# Computed values of band gap and volume per atom: crystals that contain oxygen

The table lists band gap and volume per atom for 11 crystals that contain oxygen, calculated with PBEsol in VASP.

| crystal | band gap (eV) | volume per atom (Å³) |
|---|---|---|
| Ba2SrCaNb2O9 (P-3m1) | 3.0 | 15.13 |
| Ba2PdO3 (Immm) | 0.0 | 16.97 |
| Li8TiO6 (P6_3cm) | 4.1 | 9.53 |
| ZrTi2O (Cmmm) | 0.0 | 14.42 |
| SrH2CClO3 (C2/m) | 3.6 | 12.97 |
| Ce2HfO6 (Immm) | 2.0 | 12.23 |
| LuTa2AlO8 (Immm) | 2.5 | 11.54 |
| Ti2NbVO8 (C2/m) | 0.0 | 10.58 |
| SrNbAl2O6 (R32) | 0.0 | 10.16 |
| La3Sc2Al2BiO12 (P-4) | 3.0 | 11.82 |
| SrBiO3 (C2/m) | 0.3 | 15.54 |

The data give no consistent trend of volume per atom with band gap. Of all entries, Ba2PdO3 has the largest volume per atom, 16.97 Å³, and Li8TiO6 the smallest volume per atom, 9.53 Å³. The 3 crystals that contain aluminium have a mean volume per atom of 11.17 Å³, the remaining ones a mean of 13.42 Å³.